### Calculated elastic constant C44 and volume per atom in crystals of three elements

Calculations with SevenNet-0 in SevenNet gave elastic constant C44 and volume per atom for 15 crystals of three elements. The table collects the results.

```
crystal   structure  C44 (GPa)  volume per atom (Å³)
TaNbN2          P-6      107.2                  11.7
In2BAs3        P3m1       13.0                  23.7
Ca4HfO6        R-3c       41.6                  14.0
CuAgCl2        P3m1        5.4                  23.0
ZnNiTe2       P-3m1        7.1                  20.8
CrMoN2         R-3m       96.5                   9.3
ZrVN2         P-6m2       69.2                  10.5
TiTaW2      Heusler       35.2                  16.5
Co6NiPt      P4/mmm       88.9                  11.5
PtGeF6         R-3m       18.1                  17.4
Zr5Hf2N7       R-3m      123.2                  12.1
AgAu5Sn6      P-3m1       12.1                  23.9
TiMoC           R3m       72.9                  12.7
MnNi2Pd      I4/mmm       50.9                  12.9
TaCo6Ge6     P6/mmm       24.4                  13.1
```

- The table shows a tendency. As the volume per atom grows, the elastic constant C44 mostly falls.
- Compare Zr5Hf2N7 with ZrVN2. The volume per atom of Zr5Hf2N7 is larger: 12.1 Å³ against 10.5 Å³. The elastic constant C44 of Zr5Hf2N7 is higher: 123.2 GPa against 69.2 GPa.
- Crystals that contain nitrogen number 4. Their elastic constant C44 averages 99.0 GPa. The rest average 33.6 GPa.